Crystals of space group C2/m that contain sulfur: effective electron mass, minimum optical phonon frequency, maximum zone-centre phonon frequency without LO shift and minimum direct gap

The table below lists the effective electron mass, minimum optical phonon frequency, maximum zone-centre phonon frequency without LO shift and minimum direct gap of 7 crystals of space group C2/m that contain sulfur, calculated with PBEsol in the unnamed plane-wave code.

```json
[
  {"crystal": "Sr2MgB2S6", "electron mass (mₑ)": 0.80, "min. optical phonon at Γ (cm⁻¹)": -61.75, "max. phonon at Γ, no LO shift (cm⁻¹)": 862.4, "minimum direct gap (eV)": 1.64},
  {"crystal": "BaW2S6", "electron mass (mₑ)": 0.52, "min. optical phonon at Γ (cm⁻¹)": 19.05, "max. phonon at Γ, no LO shift (cm⁻¹)": 416.6, "minimum direct gap (eV)": 0.81},
  {"crystal": "Y2Si2S7", "electron mass (mₑ)": 0.41, "min. optical phonon at Γ (cm⁻¹)": -157.27, "max. phonon at Γ, no LO shift (cm⁻¹)": 526.8, "minimum direct gap (eV)": 1.83},
  {"crystal": "YS2", "electron mass (mₑ)": 0.40, "min. optical phonon at Γ (cm⁻¹)": 85.08, "max. phonon at Γ, no LO shift (cm⁻¹)": 501.5, "minimum direct gap (eV)": 1.98},
  {"crystal": "Sr2Sb2S3O2", "electron mass (mₑ)": 0.36, "min. optical phonon at Γ (cm⁻¹)": 30.02, "max. phonon at Γ, no LO shift (cm⁻¹)": 621.7, "minimum direct gap (eV)": 1.09},
  {"crystal": "PbSbS2Br", "electron mass (mₑ)": 0.31, "min. optical phonon at Γ (cm⁻¹)": 19.31, "max. phonon at Γ, no LO shift (cm⁻¹)": 285.8, "minimum direct gap (eV)": 1.29},
  {"crystal": "CsNa3S2", "electron mass (mₑ)": 0.30, "min. optical phonon at Γ (cm⁻¹)": 20.08, "max. phonon at Γ, no LO shift (cm⁻¹)": 261.4, "minimum direct gap (eV)": 1.96}
]
```

The maximum zone-centre phonon frequency without LO shift and the effective electron mass tend to rise together: a higher maximum zone-centre phonon frequency without LO shift usually comes with a larger effective electron mass. Not every pair follows the pattern. For Sr2Sb2S3O2 and BaW2S6, the maximum zone-centre phonon frequencies without LO shift are 621.7 cm⁻¹ and 416.6 cm⁻¹, so Sr2Sb2S3O2 has the higher maximum zone-centre phonon frequency without LO shift, yet the effective electron masses are 0.36 mₑ and 0.52 mₑ, and the effective electron mass of Sr2Sb2S3O2 is the smaller one. Sr2MgB2S6 shows the largest effective electron mass in the table (0.80 mₑ), while the smallest belongs to CsNa3S2 (0.30 mₑ). Negative entries in the phonon table are used to denote imaginary frequencies. Where such a frequency appears, the structure is not stable as given.